**Computed mean nearest-neighbour distance and Fermi velocity for crystals that contain phosphorus**

The table reports mean nearest-neighbour distance and Fermi velocity for 9 crystals that contain phosphorus. These values were not measured but calculated, with r2SCAN+D3(BJ) in VASP.

```
crystal  structure  mean nearest-neighbour distance (Å)  mean Fermi velocity (×10⁵ m/s)
WP2         I4/mmm                               2.5849                           7.377
InBAsP         R3m                               2.1359                           7.838
Al2SbP      P4/mmm                               2.6779                           5.676
BSbP2         P3m1                               2.1475                           7.246
PbP          P-3m1                               2.7563                           7.764
Ba2P          R-3m                               3.1690                           3.800
BSbAsP         R3m                               2.1310                          13.618
Ca2P          R-3m                               2.8243                           3.522
MgGeP2        R-3m                               2.5496                           5.778
```

The Fermi velocity is highest for BSbAsP (13.618 ×10⁵ m/s) and lowest for Ca2P (3.522 ×10⁵ m/s). Crystals with a higher Fermi velocity tend to have a smaller mean nearest-neighbour distance. Counter to the trend, PbP shows a mean nearest-neighbour distance of 2.7563 Å, which is larger than the 2.5496 Å found for MgGeP2, even though PbP has the higher Fermi velocity (7.764 ×10⁵ m/s against 5.778 ×10⁵ m/s). The mean nearest-neighbour distance of InBAsP is 2.1359 Å, that of PbP is 2.7563 Å, although their Fermi velocities are close, at 7.838 ×10⁵ m/s and 7.764 ×10⁵ m/s.